The table below lists the lattice parameter a and Debye temperature of 16 crystals of space group Pmmm that contain platinum, calculated with MACE-MPA-0 in MACE.

<table>
<tr><th>crystal</th><th>a (Å)</th><th>elastic Debye temperature (K)</th></tr>
<tr><td>MnFeNiPt</td><td>3.671</td><td>392.47</td></tr>
<tr><td>CoNiPt2</td><td>2.709</td><td>348.83</td></tr>
<tr><td>MnFe3Ni5Pt3</td><td>3.623</td><td>395.68</td></tr>
<tr><td>Mn2GaPt</td><td>2.805</td><td>330.34</td></tr>
<tr><td>CoAgPtRu</td><td>3.787</td><td>338.46</td></tr>
<tr><td>MnFeCo5Pt</td><td>3.639</td><td>411.70</td></tr>
<tr><td>Co2PdPt</td><td>2.690</td><td>385.83</td></tr>
<tr><td>Hf2GaPt</td><td>3.042</td><td>231.44</td></tr>
<tr><td>FeNiPt2</td><td>2.746</td><td>334.29</td></tr>
<tr><td>Fe2CoNi2Pt3</td><td>3.789</td><td>379.23</td></tr>
<tr><td>MnFe2Ni2Pt3</td><td>3.796</td><td>360.62</td></tr>
<tr><td>MnCoPdPt</td><td>3.690</td><td>353.63</td></tr>
<tr><td>TiCoCuPt</td><td>3.577</td><td>401.13</td></tr>
<tr><td>Hf2AlPt</td><td>3.062</td><td>245.98</td></tr>
<tr><td>Fe3Ni5Pt4</td><td>3.691</td><td>373.25</td></tr>
<tr><td>CoPt3Si8</td><td>3.972</td><td>262.36</td></tr>
</table>

Among these crystals, CoPt3Si8 shows the largest lattice parameter a (3.972 Å), while Co2PdPt shows the smallest (2.690 Å). Within this set, the Debye temperature does not follow the lattice parameter a in any recognizable way.